# Crystals of space group R3: computed effective hole mass, lattice parameter a and formation energy

The table lists the effective hole mass, lattice parameter a and formation energy of 12 crystals of space group R3, which we calculate with r2SCAN+rVV10 in the unnamed code. We compute the mean atomic mass from the formula rather than from the simulations.

```
crystal     mean atomic mass (u)  hole mass (mₑ)  a (Å)  formation energy (eV/atom)
AlGaIn2O6                   42.2            1.68  5.188                     -2.2890
AlGa5P6                     46.8            0.31  6.644                     -0.5406
TiZn2PbO6                   48.2            2.43  5.250                     -1.9672
AlGaBi2O6                   61.1            1.86  5.433                     -2.0311
NaLiTaNbO6                  40.0            2.35  5.317                     -2.8604
ZnCdSn2O6                   51.1            1.30  5.404                     -1.6968
TiGaCl6                     41.3            3.82  6.137                     -1.6743
AlGa5As6                    68.8            0.18  6.896                     -0.4556
MgZnGe2O6                   33.1            2.20  4.943                     -2.1192
AlGa5N6                     38.3            0.50  5.478                     -0.8719
ZrTiZn2O6                   36.6            2.65  5.184                     -2.7720
MgZnSn2O6                   42.3            2.05  5.269                     -2.0854
```

- Among the crystals, AlGa5As6 reaches the highest formation energy with -0.4556 eV/atom, while NaLiTaNbO6 shows the lowest formation energy with -2.8604 eV/atom.
- In most cases a higher formation energy comes with a larger lattice parameter a.
- A case that does not fit is the comparison of MgZnGe2O6 (formation energy -2.1192 eV/atom, lattice parameter a 4.943 Å) with NaLiTaNbO6 (formation energy -2.8604 eV/atom, lattice parameter a 5.317 Å), where the higher formation energy is accompanied by a smaller lattice parameter a.
- Going down the group in the series AlGa5N6 -0.8719 eV/atom, AlGa5P6 -0.5406 eV/atom, AlGa5As6 -0.4556 eV/atom, we see the formation energy increase step by step.
- Grouping the 8 crystals that contain oxygen gives a mean formation energy of -2.2276 eV/atom. Outside this group the mean is -0.8856 eV/atom.

We do not establish here that all of these crystals can be made. Some of them exist only on paper.